This table gives the band gaps of 8 crystals that contain fluorine. The values come from PBEsol calculations run in GPAW 26.7.0. These calculations start from structures relaxed with PBE+D3(BJ). No calculation was needed for the mean atomic mass. The formula determines it.

```
crystal   structure  mean atomic mass (u)  band gap (eV)
SnSbF         P-6m2                    86           0.00
LuAgPF          R3m                    83           0.37
LuAgNF          R3m                    79           0.40
TiBr2F2        Cmmm                    49           0.51
Ti2BrN2F       Pmm2                    37           0.56
VOF3           Pnc2                    25           2.15
BaSnF4       P4/nmm                    55           3.43
ZrF4           Ccce                    33           5.53
```

The band gap ranges from 0.00 eV for SnSbF to 5.53 eV for ZrF4. Crystals with a larger band gap mostly have a lower mean atomic mass. This is a tendency, and exceptions occur. BaSnF4 and Ti2BrN2F go against this tendency. BaSnF4 has the larger band gap of the two (3.43 eV against 0.56 eV). Yet its mean atomic mass is higher (55 u against 37 u).